This table gives band gaps for 9 crystals with the wurtzite structure. The values are not measured. They were calculated with MS2, using GPAW 26.7.0. The crystal structures were relaxed beforehand with a different method, PBEsol. Unlike the other columns, the mean atomic mass is fixed by the formula and needs no calculation.

| crystal | band gap (eV) | mean atomic mass (u) |
|---|---|---|
| CdTe | 1.052 | 120 |
| AlSb | 1.450 | 74 |
| InN | 0.000 | 64 |
| CdO | 0.000 | 64 |
| AlAs | 2.107 | 51 |
| GaN | 2.057 | 42 |
| AlP | 2.392 | 29 |
| AlN | 4.545 | 20 |
| BN | 5.698 | 12 |

- The mean atomic mass and the band gap tend to move in opposite directions: a higher mean atomic mass usually goes with a smaller band gap.
- The tendency does not hold for CdTe and InN. For CdTe, the mean atomic mass is 120 u and the band gap is 1.052 eV. For InN, they are 64 u and 0.000 eV. So CdTe has the higher mean atomic mass but the larger band gap.
- The series AlN 4.545 eV, AlP 2.392 eV, AlAs 2.107 eV, AlSb 1.450 eV differs in one element only, which moves down a group of the periodic table. Along the series the band gap decreases at every step.